### A look at distance to the site's neighbours and change in volume per atom across point defects in crystals that contain aluminium

Here are 10 point defects in crystals that contain aluminium, and for each one we've got the distance to the site's neighbours and change in volume per atom, computed with rev-vdW-DF2 using VASP 6.6.1.

```
crystal     crystal structure                      defect  mean distance to neighbours (Å)  change in volume (%)
AlSe                    P-6m2   P-doped, cell of 32 atoms                           2.3319                 -1.71
Mg2Al2Se5               P-3m1  Sn-doped, cell of 36 atoms                           2.7026                  2.08
AlGaIn2Te4               P3m1  Ge-doped, cell of 32 atoms                           2.7511                  0.08
AlAgSb2Te5               P3m1  Ge-doped, cell of 36 atoms                           2.9720                  0.48
Al                        fcc                     3.7% In                           2.9303                  2.40
AlInTeSe                 P3m1  Cd-doped, cell of 32 atoms                           2.7973                 -1.22
AlCo                CsCl type                    12.5% Ru                           2.4951                  2.47
Al2PN                     R3m  Si-doped, cell of 28 atoms                           2.3881                  4.39
Al2CuAg                  P4mm                      25% Li                           2.8024                 -0.83
Al2B3N5                    Cm                       20% C                           1.5648                  1.77
```

If you try to line up distance to the site's neighbours against change in volume per atom here, no pattern really shows up. Averaged over the 3 crystals that contain selenium, change in volume per atom comes to -0.28 %. For all the others it's 1.54 %. The largest change in volume per atom in the table belongs to Si-doped Al2PN, at 4.39 %, and the smallest to P-doped AlSe, at -1.71 %.